Here we compare 21 films that contain rhodium by their surface energy and mean nearest-neighbour distance. Every value comes from a PET-MAD-S 1.6 calculation in UPET 0.3.1.

| crystal | crystal structure | film | surface energy (J/m²) | mean nearest-neighbour distance (Å) |
|---|---|---|---|---|
| RhRu2(10-11) | CdI2 type | 11.0 Å | 3.019 | 2.589 |
| RhW(100) | Pmma | 13.2 Å | 2.787 | 2.659 |
| RhRu(001) | C2/m | 13.8 Å | 2.692 | 2.618 |
| AlRh(110) | CsCl type | 4.2 Å | 2.179 | 2.532 |
| Pt5Rh(110) | P4/mmm | 7.8 Å | 2.042 | 2.702 |
| LaRh2B2C(100) | I4/mmm | 3.9 Å | 1.919 | 1.867 |
| ThRh2Si2(100) | I4/mmm | 4.1 Å | 1.867 | 2.406 |
| Zr2Rh(101) | I4/mcm | 10.5 Å | 1.865 | 2.686 |
| Al2CuRh(010) | C2/m | 4.3 Å | 1.847 | 2.513 |
| Cu2Rh(001) | I4/mmm | 16.4 Å | 1.825 | 2.538 |
| Al4CuRh(100) | I422 | 6.0 Å | 1.732 | 2.470 |
| NiRhAs(100) | P4/nmm | 8.9 Å | 1.580 | 2.351 |
| LaRhO3(100) | Pnma | 11.4 Å | 1.482 | 2.088 |
| YRh(110) | CsCl type | 19.1 Å | 1.407 | 2.899 |
| LiAl2Rh(110) | Heusler | 12.7 Å | 1.392 | 2.540 |
| ThRhSi3(100) | I4mm | 4.2 Å | 1.296 | 2.523 |
| Rh3Te4(001) | C2/m | 17.8 Å | 1.124 | 2.614 |
| Li2Ga4PtRh(10-10) | R-3m | 5.0 Å | 1.079 | 2.540 |
| BaRh2As2(101) | I4/mmm | 3.8 Å | 0.968 | 2.581 |
| BaAgRhAs2(100) | I-4m2 | 6.7 Å | 0.676 | 2.636 |
| Cs4CuRhC4(11-20) | P-3m1 | 11.2 Å | 0.244 | 2.133 |

Knowing the surface energy of a crystal here tells us little about its mean nearest-neighbour distance. On average, the surface energy comes to 1.075 J/m² for the 3 crystals that contain arsenic and to 1.767 J/m² for the rest.